Here we have 7 films that contain chlorine, and for each one the band gap, electron affinity and ionisation energy were calculated with HSE06, using Quantum ESPRESSO. All crystal structures had been relaxed with r2SCAN before these calculations were run.

| crystal | crystal structure | film | band gap (eV) | electron affinity (eV) | ionisation energy (eV) |
|---|---|---|---|---|---|
| YH2Cl(11-20) | P6/mmm | 15.2 Å | 1.93 | 3.191 | 5.1 |
| CsAgCl2(001) | Cmcm | 8.3 Å | 4.14 | 2.273 | 6.4 |
| CdCl2(001) | Pnnm | 3.9 Å | 4.68 | 4.138 | 8.8 |
| BaClF(100) | P4/nmm | 10.9 Å | 6.01 | 0.904 | 6.9 |
| LiCl(110) | rock salt | 3.6 Å | 6.37 | 1.539 | 7.9 |
| CaCl2(001) | Pnnm | 8.2 Å | 6.38 | 1.689 | 8.1 |
| Ca3Cl2F4(111) | – | 9 Å, Cl at the surface | 6.91 | 2.646 | 9.6 |

- If you run down the column, Ca3Cl2F4(111) has the highest ionisation energy at 9.6 eV, and YH2Cl(11-20) has the lowest at 5.1 eV.
- There is a tendency here: where the band gap is larger, the ionisation energy is usually higher too.
- The tendency does not hold for every pair. LiCl(110) has the larger band gap (6.37 eV against 4.68 eV for CdCl2(001)), yet its ionisation energy of 7.9 eV is lower than that of CdCl2(001), at 8.8 eV.